For this table we took 11 crystals of space group Pm and ran r2SCAN calculations in VASP to get their effective electron mass, formation energy, minimum direct gap and mean nearest-neighbour distance.

```
crystal	electron mass (mₑ)	formation energy (eV/atom)	minimum direct gap (eV)	mean nearest-neighbour distance (Å)
Nb2VSbO10	1.27	-2.3928	1.44	1.861
HfTi2SiO8	1.23	-3.2965	2.16	1.890
HfSi2GeO8	0.65	-2.7737	2.57	1.832
WPbO5	0.54	-1.5834	1.86	1.920
Si5SnN8	0.53	-0.9807	3.72	1.748
Al2GaInP4	0.29	-0.5780	1.84	2.382
Mg3Zn5O8	0.28	-2.1386	2.09	1.967
Mg3Zn2Cd3Se8	0.15	-1.0321	1.79	2.529
MgZn3Te2Se2	0.14	-0.8012	1.61	2.524
MgZnCd2Te4	0.12	-0.6711	1.49	2.736
AlIn7AsP7	0.09	-0.4046	1.07	2.509
```

When we lined up effective electron mass against formation energy, the crystals with a larger effective electron mass mostly had a lower formation energy, though not in every case. An exception we marked was Si5SnN8. Its effective electron mass of 0.53 mₑ was larger than the 0.28 mₑ of Mg3Zn5O8, but its formation energy of -0.9807 eV/atom came out higher than the -2.1386 eV/atom of Mg3Zn5O8. The highest formation energy in the table belonged to AlIn7AsP7 (-0.4046 eV/atom), and the lowest formation energy belonged to HfTi2SiO8 (-3.2965 eV/atom).